**Films with (010) faces: density of states near the Fermi level and work function**

Calculations with PBE in Quantum ESPRESSO give the density of states near the Fermi level and work function shown here. The set holds 8 films with (010) faces.

```
crystal       crystal structure                    film  DOS within 0.2 eV of the Fermi level (states/eV per atom)  work function (eV)
NbMo(010)                     –  9 Å, Mo at the surface                                                      0.959               4.457
VNi2(010)                     –   7 Å, V at the surface                                                      1.324               4.490
HfWO4(010)                    –  10 Å, O at the surface                                                      0.701               3.350
NiPdGe(010)                Amm2                  22.2 Å                                                      0.335               4.638
CaZnCd(010)                Ima2                  12.0 Å                                                      0.567               2.898
TiPtSi2(010)             Pmc2_1                   9.4 Å                                                      0.578               4.761
ZrNi(010)                  Cmcm                  15.0 Å                                                      0.905               3.615
InSb(010)                  Pmmn                  15.2 Å                                                      0.544               4.256
```

At the top of the range is VNi2(010), with the highest density of states near the Fermi level: 1.324 states/eV per atom. At the bottom is NiPdGe(010), with 0.335 states/eV per atom. In this table, density of states near the Fermi level and work function show no clear relation.